**Mean nearest-neighbour distance, net spin moment per atom and density of states near the Fermi level of films with (11-20) faces that contain nitrogen**

I ran PBEsol calculations in the unnamed plane-wave code for 7 films with (11-20) faces that contain nitrogen, and the table gives the resulting mean nearest-neighbour distance, net spin moment per atom and density of states near the Fermi level.

\begin{tabular}{lrrrrr}
\hline
crystal & crystal structure & film & mean nearest-neighbour distance (Å) & net moment per atom (μB) & DOS within 0.2 eV of the Fermi level (states/eV per atom) \\
\hline
HfVN2(11-20) & P-6m2 & 3.6 Å & 1.98 & 0.347 & 0.583 \\
MgMnMo2N4(11-20) & P-3m1 & 5.7 Å & 2.00 & 0.323 & 0.569 \\
Hf2CrCN2(11-20) & P3m1 & 9.5 Å & 2.06 & 0.215 & 0.295 \\
Na2MnN2(11-20) & P-3m1 & 4.5 Å & 1.98 & 0.182 & 0.430 \\
ZrCrCN(11-20) & P3m1 & 9.1 Å & 1.94 & 0.123 & 0.586 \\
VFe2N3(11-20) & P3m1 & 6.0 Å & 1.78 & 0.099 & 0.799 \\
TiCrCN(11-20) & R3m & 5.9 Å & 1.88 & 0.000 & 0.697 \\
\hline
\end{tabular}

There was a general tendency for a larger mean nearest-neighbour distance to go with a larger net spin moment per atom. One exception was Hf2CrCN2(11-20): its mean nearest-neighbour distance was larger than that of HfVN2(11-20) (2.06 Å against 1.98 Å), yet its net spin moment per atom was smaller (0.215 μB against 0.347 μB). Taking only the 3 crystals that contain chromium, I got a mean net spin moment per atom of 0.113 μB. The others gave a mean of 0.238 μB.